Table of density and volume per atom for crystals that contain selenium

Calculated values of density and volume per atom for 9 crystals that contain selenium follow. Method: PBE, program: VASP. The column of mean atomic mass was taken from the formulas, not computed.

```
crystal      structure  density (g/cm³)  volume per atom (Å³)  mean atomic mass (u)
AlMo4Se8           R3m              6.4                20.911                  80.2
ZnCu2GeSe4       I-42m              5.3                22.645                  72.6
Mg5TeSe2S2         R3m              2.9                26.641                  47.1
CsFe2Se3          Cmcm              4.7                28.309                  80.3
MgSn4Te2Se3         Cm              5.7                28.938                  99.1
GaTlTeSe          Ima2              6.6                30.157                 120.2
BiSb7Te3Se3         Cm              6.3                31.594                 120.1
Pb4Te2SeS       P4/mmm              7.7                32.128                 149.4
NaAuSe            Cmme              5.0                33.405                  99.6
```

The volume per atom ranges from 20.911 Å³ for AlMo4Se8 to 33.405 Å³ for NaAuSe. Where the volume per atom is larger, the mean atomic mass is usually higher too. Compare Mg5TeSe2S2 with AlMo4Se8: volume per atom 26.641 Å³ and 20.911 Å³, mean atomic mass 47.1 u and 80.2 u. Here the larger volume per atom comes with the lower mean atomic mass.

These results say nothing about whether each crystal can be made. Some exist only on paper so far.